### Table of shear modulus and bulk modulus for crystals of space group I2_12_12_1 that contain arsenic

Below, the shear modulus and bulk modulus are listed for 12 crystals of space group I2_12_12_1 that contain arsenic. These values were obtained from calculations with PBEsol in GPAW 26.7.0.

| crystal | shear modulus (GPa) | bulk modulus (GPa) |
|---|---|---|
| ZnSiAsP | 49 | 83.8 |
| ZnGeAsP | 45 | 76.4 |
| MgGeSbAs | 21 | 48.9 |
| BeGeAsP | 58 | 82.8 |
| CdSnAsP | 27 | 60.1 |
| CdSiSbAs | 27 | 56.6 |
| ZnSnAsP | 36 | 67.4 |
| AlGaBiAs | 30 | 55.8 |
| MgGeAsP | 27 | 62.9 |
| AlGaSbAs | 35 | 62.0 |
| MgSnAsP | 24 | 55.7 |
| ZnSiSbAs | 37 | 63.5 |

Where the shear modulus is higher, the bulk modulus is mostly higher too. This does not hold for AlGaBiAs and CdSnAsP. The shear modulus of AlGaBiAs is higher (30 GPa against 27 GPa), but its bulk modulus is lower, at 55.8 GPa against 60.1 GPa. The shear modulus ranges from 21 GPa for MgGeSbAs to 58 GPa for BeGeAsP.